For 10 crystals of space group Pmn2_1, the transverse speed of sound, mean nearest-neighbour distance and Young's modulus given below were calculated with PET-OMat-S using UPET 0.3.1.

| crystal | transverse speed of sound (km/s) | mean nearest-neighbour distance (Å) | Young's modulus (GPa) |
|---|---|---|---|
| HfGeO4 | 3.788 | 1.9634 | 283.44 |
| RuAsP | 3.797 | 2.3521 | 256.65 |
| PdRuSi2 | 3.510 | 2.4271 | 243.32 |
| HfTiNi2Sn2 | 2.844 | 2.5760 | 179.30 |
| ZrNiSi2 | 3.287 | 2.4633 | 166.11 |
| NiIrGe2 | 2.405 | 2.4390 | 165.79 |
| FeAuSi2 | 2.602 | 2.3669 | 160.10 |
| AlNi2As | 2.467 | 2.3664 | 111.97 |
| ScTaSn2 | 1.787 | 2.8398 | 76.18 |
| Ga2In4Sb3As3 | 2.118 | 2.6497 | 60.87 |

HfGeO4 has the smallest mean nearest-neighbour distance (1.9634 Å), and ScTaSn2 the largest (2.8398 Å). Mean nearest-neighbour distance and transverse speed of sound tend to move in opposite directions, a larger mean nearest-neighbour distance mostly going with a lower transverse speed of sound. The tendency does not hold for ZrNiSi2 and AlNi2As: the mean nearest-neighbour distance of ZrNiSi2 is larger (2.4633 Å against 2.3664 Å), while its transverse speed of sound is higher (3.287 km/s against 2.467 km/s). The mean nearest-neighbour distance of PdRuSi2 (2.4271 Å) is close to that of NiIrGe2 (2.4390 Å), while the transverse speed of sound is 3.510 km/s and 2.405 km/s respectively.